Crystals of two elements: computed volume per atom, density of states near the Fermi level, product of resistivity and mean free path and net spin moment per atom

The following table holds the volume per atom, density of states near the Fermi level, product of resistivity and mean free path and net spin moment per atom of 6 crystals of two elements. All values come from calculations with PBE in VASP 6.6.1.

```
crystal  structure  volume per atom (Å³)  DOS within 0.2 eV of the Fermi level (states/eV per atom)  resistivity × mean free path (×10⁻¹⁶ Ω m²)  net moment per atom (μB)
CrB2        P6/mmm                  7.67                                                       0.73                                       6.275                       0.4
VFe      CsCl type                 11.93                                                       1.25                                       5.817                       0.4
Ni3Pd        P-6m2                 12.24                                                       2.13                                       5.257                       0.6
Co3Cu2       P-3m1                 12.73                                                       1.32                                       9.567                       1.0
VPt3        I4/mmm                 14.95                                                       0.93                                       9.614                       0.2
VAu4          I4/m                 17.17                                                       0.89                                      15.701                       0.4
```

The product of resistivity and mean free path is largest for VAu4, at 15.701 ×10⁻¹⁶ Ω m², and smallest for Ni3Pd, at 5.257 ×10⁻¹⁶ Ω m². Sorting by volume per atom, we find that the product of resistivity and mean free path mostly rises along with it.

Ni3Pd departs from this tendency. Its volume per atom is larger than that of CrB2 (12.24 Å³ against 7.67 Å³), but its product of resistivity and mean free path is smaller (5.257 ×10⁻¹⁶ Ω m² against 6.275 ×10⁻¹⁶ Ω m²). Averaging over the 3 crystals that contain vanadium, we obtain a product of resistivity and mean free path of 10.377 ×10⁻¹⁶ Ω m². The remaining crystals average 7.033 ×10⁻¹⁶ Ω m².